# Computed mean nearest-neighbour distance and Young's modulus of crystals that contain sulfur

The table lists the mean nearest-neighbour distance and Young's modulus of 15 crystals that contain sulfur, which we calculate with rVV10 in the unnamed code.

```
crystal    structure  mean nearest-neighbour distance (Å)  Young's modulus (GPa)
W3MoSe2S6       P3m1                               2.4625                   91.0
ReSeS            R3m                               2.4691                   47.2
Ga4TeSe2S         Cm                               2.4894                   43.3
SnTeS         P4_2mc                               2.6222                   19.9
NbSbS4         P-6m2                               2.6068                   41.9
CrCu2S4        P-42m                               2.1923                   40.9
Sn4Se7S         P3m1                               2.7402                   44.3
Pt2SeSO2          Pm                               2.2755                  113.1
ZnS           P6_222                               2.4062                   99.0
Pt2TeSe2S       P3m1                               2.5795                   74.8
ZrNb3S8        P-3m1                               2.5163                   74.7
Si4Se7S         P3m1                               2.4585                   60.4
PtSeS             Cm                               2.4813                   81.8
Ga4Se3S           Cm                               2.4570                   46.1
CrCo2S4        P-42m                               2.1675                   40.8
```

The largest value of the mean nearest-neighbour distance belongs to Sn4Se7S (2.7402 Å) and the smallest to CrCo2S4 (2.1675 Å). The mean nearest-neighbour distance does not follow the Young's modulus in any clear way across these crystals.